# Computed values of degree of spin polarisation near the Fermi level and maximum atomic spin moment for crystals that contain iron

The following table gives 9 crystals that contain iron together with their degree of spin polarisation near the Fermi level and maximum atomic spin moment, as obtained from PBE calculations run in VASP 6.6.1.

```
crystal	degree of spin polarisation (%)	max. spin moment of an atom (μB)
FeCo9 (Amm2)	66.9	2.475
FeCo4 (Immm)	69.3	2.587
MgFePd (Imma)	39.9	2.683
MnFe5Co4 (P4/mmm)	10.2	2.786
Ga2Fe3Co3Rh2 (P4mm)	38.4	2.977
FeCu2SnSe4 (I-42m)	46.4	3.123
MnFe2Ni5 (Pmmm)	56.8	3.239
Y2MnFeO6 (Fm-3m)	84.2	3.413
La2CrFeO6 (Fm-3m)	23.1	3.798
```

We looked for a connection between degree of spin polarisation near the Fermi level and maximum atomic spin moment in these data but found none that is clear. At one end of the range is Y2MnFeO6, whose degree of spin polarisation near the Fermi level is highest in the table at 84.2 %, and at the other end is MnFe5Co4, whose degree of spin polarisation near the Fermi level is lowest, at 10.2 %.